Using VASP with PBE, the density, band gap, maximum atomic spin moment and volume per atom were calculated for 11 crystals of space group R3m that contain sulfur, and the results are collected in the table below.

```
crystal    density (g/cm³)  band gap (eV)  max. spin moment of an atom (μB)  volume per atom (Å³)
KCrSeS                 3.8          1.044                               3.0                  22.2
NaCrSeS                3.9          0.933                               3.0                  19.6
LiCrSeS                4.1          0.898                               3.0                  17.3
MnCdS2                 4.0          0.460                               4.3                  24.1
CrCuS2                 4.5          0.370                               2.9                  16.5
CrAuS2                 7.1          0.350                               2.9                  18.2
MnGe3Se3S              5.3          0.238                               4.2                  21.4
VSn3TeS7               4.3          0.000                               1.0                  24.6
CdNiS2                 4.7          0.000                               0.8                  20.8
AgRuSO                 7.3          0.000                               0.9                  14.6
MgCr4S8                3.4          0.000                               2.8                  18.3
```

There is a general tendency for the maximum atomic spin moment and the band gap to rise together, so a larger maximum atomic spin moment usually comes with a larger band gap. MnCdS2 and KCrSeS go against this tendency. MnCdS2 has the larger maximum atomic spin moment of the two (4.3 μB against 3.0 μB), but its band gap (0.460 eV) is smaller than that of KCrSeS (1.044 eV). Another case that does not fit is the comparison of MnGe3Se3S with NaCrSeS. Here MnGe3Se3S reaches a larger maximum atomic spin moment of 4.2 μB, compared with 3.0 μB for NaCrSeS, and yet its band gap of 0.238 eV is smaller than the 0.933 eV of NaCrSeS. For LiCrSeS 0.898 eV, NaCrSeS 0.933 eV, KCrSeS 1.044 eV, where only one element is replaced by the next one down its group, the band gap goes up with each step. A mean band gap of 0.778 eV is found for the 4 crystals that contain selenium, while the other crystals have a mean of 0.169 eV.

It is common for PBE to give slightly too large volumes, and as a result slightly too low densities.